## Point defects in crystals that contain nitrogen: change in volume per atom and maximum atomic spin moment

This table contains 12 point defects in crystals that contain nitrogen with their change in volume per atom and maximum atomic spin moment, calculated with PBEsol in the unnamed plane-wave code.

```
crystal,crystal structure,defect,change in volume (%),max. spin moment of an atom (μB)
CuBC4N4,P-43m,"Al-doped, cell of 40 atoms",-0.97,0.082
Mg2InPN4,Pmn2_1,"Ge-doped, cell of 64 atoms",-0.55,0.099
SiGeN2O,P2_1,"Al-doped, cell of 30 atoms",2.25,0.143
AlN,wurtzite,"2.78% Pb, +1% biaxial strain in the (0001) plane",1.14,0.166
ScAl2GaN4,Pm,"Mg-doped, +3% biaxial strain in the (010) plane, cell of 32 atoms",-1.01,0.241
ZnAlNO,Pmc2_1,"As-doped, cell of 32 atoms",4.87,0.256
Mg3BN3,P4/mmm,"C-doped, cell of 56 atoms",0.74,0.404
GaN,wurtzite,"Au-doped, cell of 36 atoms",1.81,0.475
ZnGeN2,Pna2_1,"V-doped, cell of 32 atoms",0.24,0.734
MgSiN2,Pna2_1,"V-doped, cell of 32 atoms",1.63,0.754
Hf2CrCN2,P3m1,12.5% Pb,3.86,1.976
NbN,WC type,"Fe-doped, cell of 36 atoms",-0.93,2.545
```

The largest value of change in volume per atom belongs to As-doped ZnAlNO (4.87 %), the smallest to Mg-doped ScAl2GaN4 (-1.01 %). Across the listed crystals, maximum atomic spin moment and change in volume per atom vary without a clear connection.